Tabulated formation energy and maximum zone-centre phonon frequency without LO shift of crystals that contain aluminium

The table below lists the formation energy and maximum zone-centre phonon frequency without LO shift of 15 crystals that contain aluminium, as calculated with SevenNet-0 in SevenNet 0.13.0. The calculations say nothing about whether these crystals can be made, and some of them have so far existed only on paper.

| crystal | structure | formation energy (eV/atom) | max. phonon at Γ, no LO shift (cm⁻¹) |
|---|---|---|---|
| AlCuAu | half-Heusler | -0.1401 | 230.9 |
| TaAl12 | Im-3 | -0.1060 | 295.6 |
| Al4Sb3As | R3m | -0.2445 | 308.6 |
| Al8Co3Cu3Pt2 | Pmm2 | -0.5791 | 355.6 |
| Al3Sb2P | I-4m2 | -0.2844 | 357.2 |
| AlGa3As2P2 | Cm | -0.4338 | 383.1 |
| AlBiAsP | Pmm2 | -0.1665 | 398.6 |
| LuScAl2S6 | P2_1/c | -1.3903 | 406.7 |
| ZnAlInO4 | R3m | -2.0682 | 642.4 |
| LaAl2Bi5O12 | Cm | -1.9579 | 714.5 |
| LaAl2BiO6 | I-42m | -2.7102 | 720.9 |
| SrNbAl2O6 | I-42m | -2.7142 | 733.2 |
| YAl2InO6 | Cm | -2.6713 | 792.7 |
| Ti2AlCuO6 | P4/mmm | -1.9072 | 839.2 |
| BaTa2Al2Pb3O12 | I4mm | -2.4244 | 903.6 |

The maximum zone-centre phonon frequency without LO shift ranges from 230.9 cm⁻¹ for AlCuAu to 903.6 cm⁻¹ for BaTa2Al2Pb3O12. The maximum zone-centre phonon frequency without LO shift tends to decrease as the formation energy increases. Crystals whose formation energy is higher mostly show a lower maximum zone-centre phonon frequency without LO shift. One exception is AlBiAsP, compared with Al8Co3Cu3Pt2. Although the formation energy of AlBiAsP is higher (-0.1665 eV/atom against -0.5791 eV/atom), its maximum zone-centre phonon frequency without LO shift (398.6 cm⁻¹) is higher than that of Al8Co3Cu3Pt2 (355.6 cm⁻¹). The 7 crystals that contain oxygen have a mean maximum zone-centre phonon frequency without LO shift of 763.8 cm⁻¹, compared with 342.0 cm⁻¹ for the remaining crystals.